For 8 crystals of space group R3 that contain oxygen, the minimum direct gaps were calculated in SIESTA at the AM05 level and are listed in the table. The geometries used here were relaxed with PBEsol in a separate step. Unlike the other columns, the mean atomic mass needs no calculation and follows from the formula.

| crystal | minimum direct gap (eV) | mean atomic mass (u) |
|---|---|---|
| ZnCdSi2O6 | 3.22 | 33.00 |
| Ti2FeRuO6 | 0.58 | 34.86 |
| LuAlGa2O6 | 3.29 | 43.74 |
| ScAlGaInO6 | 3.08 | 35.25 |
| Cd2SiSnO6 | 1.67 | 46.76 |
| Y3AlO6 | 4.75 | 38.97 |
| AlGa2InO6 | 2.82 | 37.72 |
| AlGaIn2O6 | 2.14 | 42.23 |

The minimum direct gap is largest for Y3AlO6 and smallest for Ti2FeRuO6, with values of 4.75 eV and 0.58 eV. No clear trend connects the minimum direct gap with the mean atomic mass here. The 5 crystals that contain aluminium have a mean minimum direct gap of 3.22 eV, the others one of 1.82 eV.